Crystals that contain platinum compared by density, maximum atomic spin moment and mean nearest-neighbour distance

This table holds density, maximum atomic spin moment and mean nearest-neighbour distance for 17 crystals that contain platinum. The values come from LDA calculations in VASP 6.6.1.

```
crystal	density (g/cm³)	max. spin moment of an atom (μB)	mean nearest-neighbour distance (Å)
VPt3 (I4/mmm)	18.611	0.000	2.707
FePd3Pt4 (P-4m2)	16.896	3.027	2.684
PtRu7 (P4/mmm)	13.596	0.401	2.630
Fe2PdPt (Pmmm)	13.286	2.701	2.626
Fe3CoPt8 (P2/m)	18.082	2.933	2.625
FeNi3Pt4 (P-4m2)	16.483	2.800	2.604
Fe3Co4Pd4Pt (Pmm2)	11.584	2.852	2.557
CoNi3PdPt3 (P-4m2)	15.371	1.764	2.532
Co3Ni3Pt2 (P-4m2)	13.589	1.585	2.516
Fe3Pt (R-3m)	12.331	2.568	2.500
FeNi2Pt (Pmmm)	13.180	2.645	2.462
Fe3Ni4Pt (I4/mmm)	11.258	2.692	2.458
Co5Ni2Pt3 (P2/m)	14.183	1.652	2.441
Fe3Co4Ni4Pt (Pmm2)	10.794	2.623	2.437
Fe2Co2Pt (I4mm)	12.338	2.545	2.419
Fe3Co4Pt (I4/mmm)	11.176	2.701	2.398
Mn2Fe5PtB4 (Pm)	9.893	1.515	2.056
```

The maximum atomic spin moment is largest for FePd3Pt4 (3.027 μB) and smallest for VPt3 (0.000 μB). No clear trend links mean nearest-neighbour distance and maximum atomic spin moment across these crystals. The maximum atomic spin moment averages 2.634 μB over the 12 crystals that contain iron and 1.080 μB over all others.